For 16 point defects in crystals that contain carbon, density of states near the Fermi level, change in volume per atom and distance to the site's neighbours were computed with r2SCAN, using VASP 6.6.1, and are collected below.

| crystal | crystal structure | defect | DOS within 0.4 eV of the Fermi level (states/eV per atom) | change in volume (%) | mean distance to neighbours (Å) |
|---|---|---|---|---|---|
| SiGe2C | R3m | 25% S | 0.172 | 8.81 | 2.157 |
| Si5C | P2/m | As-doped, cell of 24 atoms | 0.088 | 5.59 | 2.001 |
| TaWCN | Pmm2 | 25% Bi | 0.258 | 5.02 | 2.409 |
| Hf3Al4C6 | R-3m | 25% Sn | 0.075 | 4.60 | 2.190 |
| Zr5C2N3 | R-3m | 25% P | 0.279 | 3.85 | 2.614 |
| ZrTi2C3 | P-3m1 | P-doped, cell of 24 atoms | 0.176 | 3.79 | 2.395 |
| Ta3CN2 | R32 | Bi-doped, cell of 24 atoms | 0.271 | 3.63 | 2.486 |
| Hf2TiCN2 | P3m1 | Cl-doped, cell of 24 atoms | 0.325 | 3.48 | 2.457 |
| TiNbC2 | R-3m | P-doped, cell of 28 atoms | 0.322 | 3.35 | 2.378 |
| Si2GeC | P3m1 | 25% Ga | 0.134 | 1.73 | 2.085 |
| TaNb3C4 | Pm-3m | Zr-doped, cell of 32 atoms | 0.342 | 0.98 | 2.286 |
| V2AlC | P6_3/mmc | Zn-doped, cell of 32 atoms | 0.533 | 0.04 | 2.804 |
| Si2GeSnC2 | P3m1 | 25% Ga | 0.126 | -0.09 | 2.384 |
| TiNbAlC | P-3m1 | 12.5% N | 0.329 | -0.48 | 2.173 |
| Ti3VAl2C2 | P3m1 | 25% N | 0.442 | -0.90 | 2.056 |
| Ti2InC | P6_3/mmc | 25% Ag | 0.455 | -1.50 | 3.033 |

Range of density of states near the Fermi level: from 0.075 states/eV per atom for Hf3Al4C6 with 25% Sn up to 0.533 states/eV per atom for Zn-doped V2AlC. Sorting by density of states near the Fermi level roughly reverses the order by change in volume per atom, with a higher density of states near the Fermi level usually meaning a smaller change in volume per atom.

Not every pair follows the tendency. The density of states near the Fermi level of Zr5C2N3 with 25% P is higher than that of Si2GeSnC2 with 25% Ga (0.279 states/eV per atom versus 0.126 states/eV per atom), while its change in volume per atom of 3.85 % is larger than the -0.09 % of Si2GeSnC2 with 25% Ga. Mean density of states near the Fermi level: 0.130 states/eV per atom for the 4 crystals that contain silicon, 0.317 states/eV per atom for all others.